### Calculated gap between filled and empty levels and maximum atomic spin moment of point defects in crystals that contain bismuth

Below are the gap between filled and empty levels and maximum atomic spin moment of 9 point defects in crystals that contain bismuth. The values are results of PBE calculations carried out with Quantum ESPRESSO.

| crystal | crystal structure | defect | gap between filled and empty levels (eV) | max. spin moment of an atom (μB) |
|---|---|---|---|---|
| NaBiF4 | R-3m | S-doped, cell of 24 atoms | 0.00 | 0.66 |
| BiSbO4 | C2/c | 16.7% Pb | 0.16 | 0.12 |
| TiWBi2O8 | C2 | Bi vacancy (site 1 of 2), cell of 23 atoms | 0.50 | 0.42 |
| Mn2BiSbO6 | R3 | Pt-doped, cell of 30 atoms | 0.00 | 3.61 |
| K2AgBi | Cmcm | 25% Ge | 0.12 | 0.19 |
| LuBi2ClO4 | P4/mmm | 25% Ti | 0.26 | 0.50 |
| AlBi3O6 | R3 | Ge-doped, cell of 30 atoms | 0.43 | 0.12 |
| Mn3BiO8 | R-3m | F-doped, cell of 24 atoms | 0.00 | 2.39 |
| Al3BiO6 | R3 | Sn-doped, cell of 40 atoms | 0.27 | 0.16 |

The maximum atomic spin moment and the gap between filled and empty levels tend to change in opposite directions: crystals with a larger maximum atomic spin moment mostly have a smaller gap between filled and empty levels. The Bi vacancy in TiWBi2O8 has a larger maximum atomic spin moment than BiSbO4 with 16.7% Pb (0.42 μB against 0.12 μB), but its gap between filled and empty levels is larger (0.50 eV against 0.16 eV). LuBi2ClO4 with 25% Ti and K2AgBi with 25% Ge form another exception. Although LuBi2ClO4 with 25% Ti has a larger maximum atomic spin moment than K2AgBi with 25% Ge (0.50 μB and 0.19 μB), the gap between filled and empty levels of LuBi2ClO4 with 25% Ti (0.26 eV) is larger than that of K2AgBi with 25% Ge (0.12 eV).